## Crystals that contain sulfur: density and density of states near the Fermi level

Calculations with vdW-DF-C09 in SIESTA were carried out for 14 crystals that contain sulfur. The table gives the resulting density and density of states near the Fermi level. The mean atomic mass is not a product of the calculations. It is fixed by the chemical formula.

| crystal | density (g/cm³) | mean atomic mass (u) | DOS within 0.2 eV of the Fermi level (states/eV per atom) |
|---|---|---|---|
| AuBiS2 (Amm2) | 9.01 | 118 | 0.217 |
| HfTeS (P3m1) | 7.37 | 113 | 0.213 |
| Hf2TeS3 (P3m1) | 6.85 | 97 | 0.202 |
| TaS2 (R-3m) | 7.32 | 82 | 0.485 |
| Sn2TeS3 (P3m1) | 5.17 | 77 | 0.247 |
| Cd4SnS5 (R-3m) | 5.83 | 73 | 0.092 |
| Ti2TeSe2S (Cm) | 5.23 | 69 | 0.298 |
| Zr2TeS3 (P3m1) | 4.71 | 68 | 0.217 |
| Sr2IrS2O2 (Imm2) | 6.05 | 66 | 0.437 |
| MoSnS4 (P3m1) | 4.81 | 57 | 0.221 |
| MnSnS3 (R3m) | 4.60 | 54 | 0.444 |
| LuVS6 (Pm) | 4.61 | 52 | 0.286 |
| NbSO (Cmmm) | 5.11 | 47 | 0.529 |
| VS2 (CdI2 type) | 3.92 | 38 | 0.697 |

The density ranges from 3.92 g/cm³ for VS2 to 9.01 g/cm³ for AuBiS2. Crystals with a higher mean atomic mass tend to have a higher density as well. Comparing Sn2TeS3 with Sr2IrS2O2 gives a counterexample. The mean atomic mass is higher for Sn2TeS3 (77 u against 66 u), while the density is lower (5.17 g/cm³ against 6.05 g/cm³). Although the atoms of Sn2TeS3 are heavier, it is the less dense of the two because they occupy more room: the volume per atom is 24.7 Å³ for Sn2TeS3 against 18.2 Å³ for Sr2IrS2O2. Likewise, Zr2TeS3 does not follow the tendency when set beside NbSO. Its mean atomic mass is higher (68 u against 47 u for NbSO), and yet its density (4.71 g/cm³) is lower than that of NbSO (5.11 g/cm³). The lower density of Zr2TeS3 despite its heavier atoms is explained by its volume per atom, which is 23.9 Å³, compared with 15.3 Å³ for NbSO.